Calculated work function and surface energy of films that contain germanium

The following table collects calculated values of the work function and surface energy for 7 films that contain germanium. Each value was obtained with PBE, as implemented in Quantum ESPRESSO.

| crystal | crystal structure | film | work function (eV) | surface energy (J/m²) |
|---|---|---|---|---|
| RuGe(001) | P2_13 | 9.8 Å | 4.57 | 1.619 |
| ZrGe(010) | Pnma | 5.9 Å | 3.69 | 1.469 |
| PdGe(010) | Pnma | 3.6 Å | 4.74 | 0.891 |
| Ni2Ge(001) | Pnma | 10.9 Å | 4.50 | 1.546 |
| GeSn2Pb3(11-20) | P3m1 | 9.5 Å | 4.11 | 0.404 |
| YPdGe(110) | half-Heusler | 9.1 Å | 3.25 | 0.992 |
| YNi2Ge2(100) | I4/mmm | 8.1 Å | 4.22 | 1.461 |

The work function ranges from 3.25 eV for YPdGe(110) to 4.74 eV for PdGe(010). In this table, the work function and the surface energy show no clear relation.